All values in the table were calculated with WC in Quantum ESPRESSO and give the minimum direct gap and mean nearest-neighbour distance of 16 crystals of three elements.

```
crystal                    minimum direct gap (eV)  mean nearest-neighbour distance (Å)
BaZrO3 (cubic perovskite)                     3.33                                 2.27
KNbO3 (R3m)                                   2.99                                 2.07
MgZnO2 (P4/mmm)                               2.80                                 2.12
CsPbI3 (Pnma)                                 2.40                                 3.29
TiCoSb (half-Heusler)                         1.80                                 2.52
MgZnO2 (P3m1)                                 1.67                                 1.97
Ba3SeO2 (P-3m1)                               1.64                                 2.87
GaAlP2 (P-4m2)                                1.53                                 2.36
CaBe2P2 (P-3m1)                               1.38                                 2.35
MgZnTe2 (P3m1)                                1.24                                 2.67
Ga3InP4 (P-43m)                               1.10                                 2.39
Ga3InN4 (P-43m)                               0.90                                 1.99
ScAlN2 (P4/mmm)                               0.62                                 2.15
LiCdP (half-Heusler)                          0.58                                 2.62
NaSbS2 (C2/m)                                 0.24                                 2.61
Ga3P2N (I-4m2)                                0.18                                 2.19
```

- BaZrO3 has the largest minimum direct gap in the table (3.33 eV), and Ga3P2N has the smallest minimum direct gap (0.18 eV).
- In this set, the minimum direct gap does not follow the mean nearest-neighbour distance in any clear way.
- Nearly equal mean nearest-neighbour distance does not imply similar minimum direct gap: MgZnO2 (P4/mmm) and ScAlN2 have 2.12 Å and 2.15 Å, but 2.80 eV and 0.62 eV.